C-axis lattice thermal conductivity at 300 K and volume per atom of crystals of two elements

Here we list c-axis lattice thermal conductivity at 300 K and volume per atom for 11 crystals of two elements. The calculations used PET-OMAD-S+D3(BJ) and were run in UPET. Note on mean atomic mass: it is derived from the formula alone.

```
crystal  structure  mean atomic mass (u)  c-axis lattice thermal conductivity at 300 K (W/(m K))  volume per atom (Å³)
ZnO       wurtzite                  40.7                                                   48.54                  11.6
ZrO2      P4_2/nmc                  41.1                                                    5.91                  10.9
Al2O3         R-3c                  20.4                                                   41.30                   8.4
SiO2        rutile                  20.0                                                  129.95                   7.8
AlN       wurtzite                  20.5                                                  306.48                  10.3
GeC       wurtzite                  42.3                                                  242.91                  11.7
BeO       wurtzite                  12.5                                                  387.61                   6.8
BaO       P6_3/mmc                  76.7                                                    6.89                  23.8
SiC         P6_3mc                  20.0                                                  309.13                  10.2
ZnTe      wurtzite                  96.5                                                   19.10                  27.0
GeO2        rutile                  34.9                                                   58.82                   9.3
```

- Sorting by c-axis lattice thermal conductivity at 300 K roughly reverses the order by mean atomic mass. Crystals with a higher c-axis lattice thermal conductivity at 300 K mostly have a lower mean atomic mass.
- The trend does not hold for GeC and Al2O3. C-axis lattice thermal conductivity at 300 K: 242.91 W/(m K) for GeC, 41.30 W/(m K) for Al2O3. Mean atomic mass: 42.3 u for GeC, 20.4 u for Al2O3. So GeC has the higher c-axis lattice thermal conductivity at 300 K, but its mean atomic mass is higher.
- AlN and SiO2 are another exception. AlN has the higher c-axis lattice thermal conductivity at 300 K (306.48 W/(m K) against 129.95 W/(m K)), but its mean atomic mass is higher: 20.5 u against 20.0 u.